Crystals that contain copper: calculated net spin moment per atom and volume per atom

The following table reports calculated values of the net spin moment per atom and volume per atom for 18 crystals that contain copper, obtained at the HSE06 level in the unnamed code.

| crystal | structure | net moment per atom (μB) | volume per atom (Å³) |
|---|---|---|---|
| Fe7Cu | Fm-3m | 2.666 | 12.742 |
| Mn3CuO4 | Fmmm | 1.250 | 11.320 |
| MnAlCu2 | Heusler | 1.045 | 13.596 |
| MnCuO2 | I4_122 | 1.000 | 11.683 |
| MnCu2SiS4 | Pmn2_1 | 0.625 | 18.891 |
| MnCuAgSiTe4 | I-4 | 0.625 | 29.308 |
| CoCu3 | Cu3Au type | 0.495 | 12.211 |
| FeCu3Se2S2 | Cmm2 | 0.375 | 20.793 |
| Sr4MnCuO6 | C2/m | 0.333 | 15.034 |
| MgMnCu4Si2S8 | Pm | 0.312 | 18.934 |
| TiAlCu2 | P4/mmm | 0.261 | 13.829 |
| MnCu3Se2S2 | Cmm2 | 0.250 | 21.880 |
| SrCuO2 | Cmcm | 0.250 | 13.935 |
| NiCuO2 | R-3m | 0.250 | 10.590 |
| Nb2Cu3O8 | P-1 | 0.231 | 11.626 |
| AlNi2Cu3O6 | C2/m | 0.167 | 10.224 |
| Al2NiCu3O6 | C2/m | 0.083 | 10.291 |
| Ba2CuP2O8 | C2/m | 0.077 | 16.100 |

The net spin moment per atom spans the range from 0.077 μB for Ba2CuP2O8 to 2.666 μB for Fe7Cu. Across the table, the net spin moment per atom and the volume per atom appear largely unrelated. Whether all of these crystals can be made is not something calculations of this kind can settle, and some of them exist only on paper.